## Calculated density and mean nearest-neighbour distance of crystals that contain sulfur

The density and mean nearest-neighbour distance shown below were not measured but calculated, with PBE+D3 in SIESTA, for 11 crystals that contain sulfur. The values of mean atomic mass are not outcomes of the calculations but follow from the formula of each crystal.

| crystal | structure | density (g/cm³) | mean nearest-neighbour distance (Å) | mean atomic mass (u) |
|---|---|---|---|---|
| CuH4C5SN3 | P2_1 | 2.08 | 1.26 | 14.4 |
| Li4CS6O | P31m | 2.23 | 2.05 | 20.7 |
| Si2SnS3O3 | P1 | 3.10 | 1.85 | 35.5 |
| CsRbGa2S4 | C2 | 3.28 | 2.63 | 60.8 |
| Al8Te3Se3S2 | Pm | 3.43 | 2.49 | 56.2 |
| Ga2SeS | P-6m2 | 4.34 | 2.43 | 62.6 |
| Cu2SnS3 | Cc | 4.68 | 2.32 | 57.0 |
| Ga3In5Se5S3 | Pm | 4.85 | 2.53 | 79.6 |
| In8Te3Se3S2 | Pm | 5.17 | 2.71 | 100.1 |
| CdHgSeS | R3m | 6.36 | 2.58 | 106.0 |
| Bi2S3 | R-3m | 6.55 | 2.80 | 102.8 |

If we sort the table by density, Bi2S3 comes out on top with 6.55 g/cm³, and CuH4C5SN3 sits at the bottom with 2.08 g/cm³. As a rule of thumb for this table, a higher mean atomic mass mostly comes with a higher density, even if not every pair of crystals follows it. We should not expect the rule to hold for every pair. For CsRbGa2S4 and Al8Te3Se3S2, the mean atomic mass values are 60.8 u and 56.2 u, so CsRbGa2S4 has the higher one, but the density values are 3.28 g/cm³ and 3.43 g/cm³, and the density of CsRbGa2S4 is lower. The heavier atoms of CsRbGa2S4 would, on their own, make it denser than Al8Te3Se3S2. They are, however, spread over more space, 30.804 Å³ per atom compared with 27.200 Å³, and since density is mean atomic mass over volume per atom, this is why CsRbGa2S4 ends up the less dense crystal.